**Table of change in volume per atom and substitution energy for copper-doped crystals**

Calculations with PBEsol, performed in VASP, provide the change in volume per atom and substitution energy of the 10 copper-doped crystals tabulated below.

```
crystal   crystal structure                                                               defect  change in volume (%)  substitution energy (eV)
MgZn2O3                  Cm                                           Cu-doped, cell of 36 atoms                −0.116                       5.1
Mg3B2O6                Pnnm                                           Cu-doped, cell of 44 atoms                 0.035                       5.1
CoP                    Pnma                                           Cu-doped, cell of 32 atoms                 1.159                       2.1
MgZnO2               P4/mmm  Cu-doped, −1.5% biaxial strain in the (001) plane, cell of 32 atoms                 0.526                       2.0
CoNi3Si8               Cmmm                                           Cu-doped, cell of 24 atoms                 1.737                       2.0
Al2GaCo2               P3m1                                           Cu-doped, cell of 30 atoms                −0.427                       1.5
Pd2Si          antifluorite                                           Cu-doped, cell of 24 atoms                −0.408                       1.2
Sb                     R-3m                                           Cu-doped, cell of 32 atoms                −2.642                       1.1
LaRuSi               P4/nmm                                           Cu-doped, cell of 24 atoms                −1.007                       1.0
LuZnInNi              F-43m                                           Cu-doped, cell of 32 atoms                −0.434                       0.0
```

As a rule, though not without exceptions, a higher substitution energy is accompanied by a larger change in volume per atom. The trend does not hold for all pairs. The substitution energy of Cu-doped MgZn2O3 is higher than that of Cu-doped CoNi3Si8 (5.1 eV against 2.0 eV), but its change in volume per atom is smaller (−0.116 % against 1.737 %). Separating out the 3 crystals that contain cobalt gives a mean change in volume per atom of 0.823 % for this subset and −0.578 % for the others. Of all crystals listed, Cu-doped CoNi3Si8 shows the largest change in volume per atom (1.737 %). At the other end of the range stands Cu-doped Sb, with −2.642 %. Only neutral defects are treated, and the pure elements serve as the reservoir for exchanged atoms.